The table below gives the minimum direct gaps of 16 crystals that contain chlorine, calculated with r2SCAN in VASP 6.6.1. The crystal structures were relaxed beforehand with a different method, PBEsol. One column is not a result of the calculations at all: the mean atomic mass is given by the formula. Keep in mind that such calculations say nothing about whether every one of these crystals can actually be made, and some are known only on paper.

| crystal | structure | minimum direct gap (eV) | mean atomic mass (u) |
|---|---|---|---|
| Cs2Sn2Br3Cl3 | P4mm | 0.9 | 85 |
| Cs2Sn2Br3Cl3 | P-4m2 | 0.6 | 85 |
| LiTl2BiCl6 | P4/mmm | 1.9 | 84 |
| KAuCl2 | Amm2 | 1.2 | 77 |
| Cs2AgSbCl6 | Fm-3m | 2.6 | 71 |
| Rb2CdPbCl6 | P4/mmm | 2.8 | 70 |
| Cs2TiBr2Cl4 | Imm2 | 2.0 | 68 |
| KInBrCl | P4mm | 3.3 | 67 |
| Ag5S4NCl2 | Amm2 | 1.0 | 63 |
| CuAgCl2 | R-3m | 0.7 | 61 |
| Cs2LiInCl6 | P4/mmm | 1.7 | 60 |
| Cs2AlCuCl6 | P-3m1 | 2.8 | 57 |
| K2BrCl | R-3m | 5.3 | 48 |
| Na5Br2Cl3 | C2/m | 5.4 | 38 |
| MgCl2 | P6_3/mmc | 4.7 | 32 |
| Li6CdCl8 | Fm-3m | 5.0 | 29 |

The largest minimum direct gap in the table belongs to Na5Br2Cl3, at 5.4 eV, and the smallest to Cs2Sn2Br3Cl3 (P-4m2), at 0.6 eV. As a rule, the crystals with a larger minimum direct gap have a lower mean atomic mass, though the rule is not strict. The tendency does not hold everywhere. Take LiTl2BiCl6 and CuAgCl2: LiTl2BiCl6 has the larger minimum direct gap, 1.9 eV against 0.7 eV, but its mean atomic mass of 84 u is higher than the 61 u of CuAgCl2.